Computed formation energy, shear modulus and linear thermal expansion coefficient at 300 K of crystals of space group Im-3m

Listed here are 6 crystals of space group Im-3m with their formation energy, shear modulus and linear thermal expansion coefficient at 300 K. These are calculated values, obtained with PET-OMAD-S in UPET, not measurements.

| crystal | formation energy (eV/atom) | shear modulus (GPa) | linear thermal expansion at 300 K (×10⁻⁶/K) |
|---|---|---|---|
| Sc4AgRh3 | -0.798 | 40 | 11.57 |
| Mg4Ag3Au | -0.335 | 29 | 22.26 |
| Al4Ru3Os | -0.558 | 102 | 7.85 |
| Mg4TlAg3 | -0.168 | 21 | 26.22 |
| Al4RuOs3 | -0.415 | 108 | 7.53 |
| ScZr3Ru4 | -0.660 | 80 | 7.53 |

The shear modulus and the linear thermal expansion coefficient at 300 K tend to run in opposite directions here. Where the shear modulus is higher, the linear thermal expansion coefficient at 300 K is mostly smaller. Compare Al4Ru3Os with ScZr3Ru4: the shear modulus of Al4Ru3Os is higher (102 GPa against 80 GPa), while its linear thermal expansion coefficient at 300 K is larger (7.85 ×10⁻⁶/K against 7.53 ×10⁻⁶/K). This runs against the tendency. Of the crystals listed, 3 contain ruthenium. Their mean linear thermal expansion coefficient at 300 K is 7.64 ×10⁻⁶/K, while that of the others is 20.02 ×10⁻⁶/K.